# Defect formation energy, maximum atomic spin moment and gap between filled and empty levels across bromine vacancies

This table covers 7 bromine vacancies. It shows defect formation energy, maximum atomic spin moment and gap between filled and empty levels. These were computed with PBEsol, using Quantum ESPRESSO.

\begin{tabular}{lrrrrr}
\hline
crystal & crystal structure & defect & defect formation energy (eV) & max. spin moment of an atom (μB) & gap between filled and empty levels (eV) \\
\hline
K2BrCl & P4/mmm & Br vacancy, cell of 31 atoms & 4.21 & 0.017 & 0.19 \\
Cs2YAgBr6 & Fm-3m & Br vacancy, cell of 29 atoms & 3.49 & 0.225 & 0.30 \\
Na2ZnBr4 & Pnma & Br vacancy (site 1 of 3), cell of 27 atoms & 3.46 & 0.219 & 0.45 \\
Cs3I2Br & Cmmm & Br vacancy, cell of 23 atoms & 4.11 & 0.017 & 0.02 \\
CaBrF & P4/nmm & Br vacancy, cell of 23 atoms & 4.23 & 0.026 & 0.20 \\
KH2Br3O & Pc & Br vacancy (site 3 of 3), cell of 27 atoms & 1.17 & 0.285 & 0.76 \\
Mg2AsBr & R3m & Br vacancy, cell of 27 atoms & 3.79 & 0.029 & 0.00 \\
\hline
\end{tabular}

Defect formation energy and maximum atomic spin moment tend to move in opposite directions. Where the defect formation energy is higher, the maximum atomic spin moment is usually smaller. The Br vacancy in CaBrF and the Br vacancy in Cs3I2Br are one exception. The defect formation energy of the Br vacancy in CaBrF is higher (4.23 eV against 4.11 eV). But its maximum atomic spin moment is larger (0.026 μB against 0.017 μB).

The defect energies assume neutral defects. The reference for exchanged atoms is the pure elements.